Here are 14 crystals that contain copper with their mean nearest-neighbour distance, bulk modulus and formation energy. None of these numbers were measured. They come from PBEsol calculations run in the unnamed plane-wave code. Unlike the other values, the mean atomic mass is fixed by the formula alone.

```
crystal        structure  mean atomic mass (u)  mean nearest-neighbour distance (Å)  bulk modulus (GPa)  formation energy (eV/atom)
YCuO2               R-3m                  46.1                                 1.92               128.0                       -2.41
KNaY4Cu2S8          Amm2                  50.1                                 2.54                57.6                       -1.71
ScAlCuAgS4           I-4                  46.4                                 2.32                78.0                       -0.97
Ba2SrCaCu4Bi4       C2/m                 124.4                                 2.91                45.9                       -0.53
ZnInCuSe3             Cm                  80.1                                 2.43                63.2                       -0.48
ZnCu2GeSe4           I-4                  72.6                                 2.39                69.8                       -0.34
YCu            CsCl type                  76.2                                 2.97                78.2                       -0.22
TiAl2NiCu4          Pmmm                  51.8                                 2.56               149.6                       -0.16
Ta2CuRu             P4mm                 131.6                                 2.64               236.4                       -0.11
Mn6AlCuC2         P4/mmm                  44.4                                 2.04               201.3                       -0.08
AlCuSn              Ima2                  69.7                                 2.64                91.3                       -0.04
Cu3Sn               Pmmn                  77.3                                 2.60               128.8                       -0.02
NiCu              P4/mmm                  61.1                                 2.46               201.1                        0.05
In3Cu2              C2/m                  94.3                                 2.71                70.2                        0.14
```

The mean nearest-neighbour distance ranges from 1.92 Å for YCuO2 up to 2.97 Å for YCu. Sort the crystals by mean nearest-neighbour distance, and the mean atomic mass mostly climbs along with it.

Not every crystal fits. AlCuSn has a larger mean nearest-neighbour distance than ZnInCuSe3, 2.64 Å against 2.43 Å. Yet its mean atomic mass is lower, 69.7 u against 80.1 u. Compare Ta2CuRu and Cu3Sn. Their mean nearest-neighbour distance barely differs: 2.64 Å against 2.60 Å. Their mean atomic mass does: 131.6 u against 77.3 u. Not every crystal here may be possible to make. Calculations of this kind cannot settle that, and some of these crystals exist only on paper.